For 10 point defects in crystals that contain aluminium, the outward shift of the neighbours, maximum shift of a host atom and defect formation energy were calculated with PET-OMAD-S using UPET 0.3.1, and the results are collected in the table below.

| crystal | crystal structure | defect | mean outward shift of neighbours (Å) | max. shift of a host atom (Å) | defect formation energy (eV) |
|---|---|---|---|---|---|
| Al3Ru4Mo | I4/mmm | Mo vacancy, cell of 31 atoms | −0.021 | 0.1 | 3.96 |
| AlGaPN | P3m1 | N vacancy, cell of 35 atoms | 0.021 | 0.4 | 2.36 |
| AlIn3As4 | R3m | As-on-In antisite (site 3 of 3), cell of 32 atoms | −0.046 | 0.1 | 1.52 |
| TiNbAl6 | C2/m | Al vacancy (next to 8 Al, 3 Nb and 1 Ti), cell of 23 atoms | −0.040 | 0.1 | 2.36 |
| La6MgAl | P4/mmm | La vacancy (next to 2 Al, 8 La and 2 Mg), cell of 31 atoms | −0.143 | 0.6 | 0.94 |
| Nb6AlSiC4 | P-6m2 | Al vacancy, cell of 47 atoms | −0.016 | 0.1 | 2.60 |
| AlRu | R-3m | Ru vacancy, +1% biaxial strain in the (111) plane, cell of 31 atoms | 0.018 | 0.0 | 1.38 |
| Al9CuAg2 | P4/mmm | Al vacancy (site 3 of 4), cell of 23 atoms | −0.076 | 0.3 | 0.34 |
| AlGaInSb2P | C222_1 | P vacancy, cell of 23 atoms | −0.128 | 0.9 | 2.50 |
| Al4CuRu | P4/mmm | Ru-on-Al antisite, cell of 24 atoms | −0.159 | 0.5 | 0.70 |

Of the crystals in the table, the P vacancy in AlGaInSb2P has the largest maximum shift of a host atom (0.9 Å) and the Ru vacancy in AlRu the smallest maximum shift of a host atom (0.0 Å). As the maximum shift of a host atom becomes larger, the outward shift of the neighbours mostly becomes smaller, with some exceptions. The trend does not hold everywhere. Compare the N vacancy in AlGaPN and the As-on-In antisite in AlIn3As4, with a maximum shift of a host atom of 0.4 Å and 0.1 Å respectively. Although the N vacancy in AlGaPN has the larger maximum shift of a host atom, its outward shift of the neighbours of 0.021 Å is larger than the −0.046 Å found for the As-on-In antisite in AlIn3As4. Each defect is neutral, and its energy is calculated with the pure elements as the source or sink of atoms.